**Table of band gaps for crystals of space group P4/mmm that contain iodine**

The table lists 8 crystals of space group P4/mmm that contain iodine together with their band gaps, calculated with r2SCAN in VASP. The structures used here are those obtained earlier by relaxation with PBEsol. The mean atomic mass given in the table is not a result of the calculations but follows directly from the chemical formula.

```
crystal      mean atomic mass (u)  band gap (eV)
Cs3KIBrCl2                   89.4           4.74
Cs3RbIBrCl2                  95.2           4.77
In3IO4                       66.9           0.49
Cs2LiAsI6                   110.9           0.00
Cs3LiIBrCl2                  85.4           4.11
Cs3NaIBrCl2                  87.4           4.24
RbKPb2I6                    130.0           1.57
Rb2CdPbI6                   125.2           0.52
```

The band gap ranges from 0.00 eV for Cs2LiAsI6 to 4.77 eV for Cs3RbIBrCl2. The band gap gives no reliable indication of the mean atomic mass in this set. The 4 crystals that contain chlorine have a mean band gap of 4.46 eV. For the remaining crystals the mean is 0.65 eV.